**Computed ionisation energy, electron affinity and minimum direct gap for films with (110) faces**

Calculations with PBEsol in SIESTA give the ionisation energy, electron affinity and minimum direct gap of 6 films with (110) faces, collected in the table. The structures used here were obtained from an earlier relaxation with HSE06.

<table>
<tr><th>crystal</th><th>crystal structure</th><th>film</th><th>ionisation energy (eV)</th><th>electron affinity (eV)</th><th>minimum direct gap (eV)</th></tr>
<tr><td>AlWO4(110)</td><td>C2/m</td><td>14.5 Å</td><td>5.349</td><td>4.6</td><td>0.8</td></tr>
<tr><td>HfCu2Se3(110)</td><td>C2/m</td><td>3.7 Å</td><td>5.545</td><td>4.4</td><td>1.2</td></tr>
<tr><td>Mg3BN3(110)</td><td>P4/mmm</td><td>4.4 Å</td><td>4.141</td><td>3.0</td><td>1.5</td></tr>
<tr><td>Cu2SiS3(110)</td><td>Cmc2_1</td><td>10.9 Å</td><td>5.350</td><td>3.8</td><td>1.8</td></tr>
<tr><td>MgZnSe2(110)</td><td>I-42d</td><td>4.1 Å</td><td>6.275</td><td>3.2</td><td>3.1</td></tr>
<tr><td>ZnCN2(110)</td><td>I-42d</td><td>9.3 Å</td><td>6.072</td><td>2.5</td><td>3.8</td></tr>
</table>

ZnCN2(110) has the largest minimum direct gap in the table at 3.8 eV, while AlWO4(110) has the smallest at 0.8 eV. Crystals with a larger electron affinity tend to have a smaller minimum direct gap. Cu2SiS3(110) departs from this trend: its electron affinity of 3.8 eV exceeds the 3.0 eV of Mg3BN3(110), yet its minimum direct gap of 1.8 eV is larger than the 1.5 eV of Mg3BN3(110).